Here we look at 10 crystals that contain strontium. For each one, the table gives the density of states near the Fermi level, mean nearest-neighbour distance and formation energy, calculated with r2SCAN using the unnamed plane-wave code.

\begin{tabular}{lrrr}
\hline
crystal & DOS within 0.2 eV of the Fermi level (states/eV per atom) & mean nearest-neighbour distance (Å) & formation energy (eV/atom) \\
\hline
Sr2MgReO6 (Fm-3m) & 0.323 & 2.097 & -2.7243 \\
SrCaCu2P2 (P-3m1) & 0.092 & 2.597 & -0.9784 \\
Sr3ZnO (Pm-3m) & 0.869 & 2.793 & -1.1922 \\
Sr4Al2PN (Amm2) & 0.386 & 2.762 & -0.4832 \\
SrMgSi (P-6m2) & 0.276 & 2.921 & -0.3200 \\
SrMg2AlIn (I4mm) & 0.515 & 2.939 & -0.2707 \\
Sr2NiCuSb2 (P-6m2) & 0.536 & 2.831 & -0.7765 \\
SrMg2Si2 (P-3m1) & 0.907 & 2.818 & -0.0975 \\
SrRu2As2 (I4/mmm) & 0.330 & 2.606 & -0.7772 \\
SrLaNb2O6 (I-42m) & 0.359 & 2.156 & -3.0533 \\
\hline
\end{tabular}

Crystals with a larger mean nearest-neighbour distance mostly have a higher formation energy as well. The trend is not followed by Sr3ZnO and SrRu2As2. The mean nearest-neighbour distance of Sr3ZnO is larger (2.793 Å, against 2.606 Å for SrRu2As2), while the formation energy of Sr3ZnO, at −1.1922 eV/atom, is lower than the −0.7772 eV/atom of SrRu2As2.

SrMgSi and SrMg2Si2 are another exception: SrMgSi has the larger mean nearest-neighbour distance (2.921 Å against 2.818 Å), yet its formation energy is lower than that of SrMg2Si2 (−0.3200 eV/atom against −0.0975 eV/atom). The crystals that contain oxygen, 3 in all, have a mean formation energy of −2.3233 eV/atom, while the other crystals have a mean of −0.5291 eV/atom. The highest formation energy belongs to SrMg2Si2 (−0.0975 eV/atom), and the lowest to SrLaNb2O6 (−3.0533 eV/atom).